The following table gives calculated values of surface energy, mean nearest-neighbour distance and minimum direct gap for 16 films with (010) faces. All values were obtained with r2SCAN in VASP.

```
crystal	crystal structure	film	surface energy (J/m²)	mean nearest-neighbour distance (Å)	minimum direct gap (eV)
AlGa2As3(010)	Imm2	6.0 Å	0.76	2.44	1.0
Zn5Te4Se(010)	Cm	4.2 Å	0.26	2.50	2.9
Sr3As4(010)	Fdd2	4.4 Å	0.55	2.77	1.4
Al4SbAs3(010)	Cm	10.3 Å	0.76	2.46	1.3
Tl3AsSe2S(010)	Cm	4.8 Å	0.23	2.58	2.3
HfO2(010)	Pca2_1	15.0 Å	2.16	2.05	4.2
Sc5GaN6(010)	C2/m	9.4 Å	2.74	2.08	1.5
Ga3Sb2As(010)	Imm2	12.7 Å	0.56	2.52	0.7
Al2GaAs3(010)	Imm2	12.1 Å	0.88	2.44	2.0
In3AsPN(010)	Cm	4.0 Å	0.55	2.23	2.1
TiGeO4(010)	Cmmm	13.0 Å	1.07	1.86	1.8
CaCl2(010)	Pnnm	12.8 Å	0.32	2.71	6.0
Y2O3(010)	Pccn	18.2 Å	0.76	2.16	2.4
Li2TiO3(010)	C2/c	12.8 Å	2.29	1.93	2.3
GaIn2Sb3(010)	Imm2	13.5 Å	0.48	2.73	0.6
Al2In2BP5(010)	Cm	5.8 Å	0.84	2.22	0.7
```

Comparing the mean nearest-neighbour distance with the minimum direct gap across the table reveals no consistent pattern. For CaCl2(010) and GaIn2Sb3(010) the mean nearest-neighbour distance is practically the same (2.71 Å and 2.73 Å), whereas the minimum direct gap is not (6.0 eV and 0.6 eV).